Poisson's ratio, basal-plane thermal expansion coefficient at 300 K, Debye temperature and Young's modulus computed for a set of crystals that contain bismuth

Using PET-OMAD-S in UPET 0.3.1, we computed the Poisson's ratio, basal-plane thermal expansion coefficient at 300 K, Debye temperature and Young's modulus of 14 crystals that contain bismuth. The table summarizes these results.

```
crystal	Poisson's ratio	basal-plane thermal expansion coefficient at 300 K (×10⁻⁶/K)	elastic Debye temperature (K)	Young's modulus (GPa)
K3Bi (P6_3/mmc)	0.2524	42	133	15.61
KSnBi (P6_3mc)	0.2636	4	141	27.90
Sr2CaBi2 (P-3m1)	0.3086	24	150	33.39
CsBiSe2 (R-3m)	0.2855	-13	164	40.44
Sr2Bi (I4/mmm)	0.1934	18	184	47.55
BaLiBi (P6_3/mmc)	0.1959	27	190	49.18
BaMg2Bi2 (P-3m1)	0.2421	11	187	49.40
BaAgBi (P6_3/mmc)	0.2388	12	176	55.99
CsBiS2 (R-3m)	0.2550	21	213	56.95
Ca2Bi (I4/mmm)	0.2038	22	226	57.16
CaMg2Bi2 (P-3m1)	0.2249	14	218	58.47
NaBiS2 (R-3m)	0.2437	17	256	64.39
PtBi (NiAs type)	0.3708	19	172	85.48
Bi2SO2 (P-3m1)	0.3235	19	273	108.26
```

The basal-plane thermal expansion coefficient at 300 K and the Poisson's ratio show no clear relation in this table. The basal-plane thermal expansion coefficient at 300 K spans from -13 ×10⁻⁶/K for CsBiSe2 to 42 ×10⁻⁶/K for K3Bi.